This table gives calculated values of the mean nearest-neighbour distance and ionisation energy for 10 films with (010) faces. The calculations were carried out with PBEsol in GPAW 26.7.0.

```
crystal,crystal structure,film,mean nearest-neighbour distance (Å),ionisation energy (eV)
GeSnTe2(010),Cm,8.6 Å,2.82,4.531
Ge3SnTe4(010),Cm,10.6 Å,2.76,4.622
BiSbTe2Se(010),Cm,4.3 Å,2.71,4.832
GaIn3Sb2As2(010),Cm,4.4 Å,2.57,4.968
GaCuSeS(010),Cc,7.7 Å,2.28,5.287
Ga4As3P(010),Cm,4.0 Å,2.37,5.346
Rb2K3Cl5(010),C2/m,5.3 Å,3.16,5.572
Ge2SiN4(010),P2_1/m,6.0 Å,1.74,6.254
GeSnO4(010),Cmmm,13.1 Å,1.94,7.466
SiGeO4(010),Cmmm,15.3 Å,1.81,7.707
```

In general, the mean nearest-neighbour distance is smaller where the ionisation energy is higher, with some exceptions. Not every pair follows this rule. With 5.572 eV against 4.832 eV, Rb2K3Cl5(010) has a higher ionisation energy than BiSbTe2Se(010), but its mean nearest-neighbour distance is larger: 3.16 Å compared with 2.71 Å.